### Computed volume per atom and density for crystals of space group P-43m

The volume per atom and density reported here for 9 crystals of space group P-43m are calculated values. I obtained them with PET-MAD-S 1.6+D3(BJ), as implemented in UPET 0.3.1, and list them in the table. Unlike the other columns, the mean atomic mass is not a result of the calculations but is fixed by the formula.

| crystal | volume per atom (Å³) | mean atomic mass (u) | density (g/cm³) |
|---|---|---|---|
| Ga3InSb4 | 29.910 | 101 | 5.628 |
| Al3GaSb4 | 28.944 | 80 | 4.573 |
| Cd4Se3S | 27.474 | 90 | 5.429 |
| Cd4TeS3 | 27.166 | 84 | 5.146 |
| Zn4Te3S | 25.589 | 85 | 5.487 |
| Ga3InAs4 | 23.812 | 78 | 5.436 |
| Ga3InP4 | 21.233 | 56 | 4.378 |
| ScAl3N4 | 11.293 | 23 | 3.344 |
| GeC7 | 7.109 | 20 | 4.575 |

The density and the mean atomic mass broadly go together in this table. A higher density usually comes with a higher mean atomic mass. The trend breaks down for Ga3InAs4 relative to Cd4TeS3. Its density is higher, at 5.436 g/cm³ against 5.146 g/cm³, but its mean atomic mass is lower, at 78 u against 84 u. Cd4TeS3 has heavier atoms than Ga3InAs4 and is nevertheless less dense. This is because each atom of Cd4TeS3 occupies 27.166 Å³, compared with 23.812 Å³ in Ga3InAs4, which more than offsets the higher mass.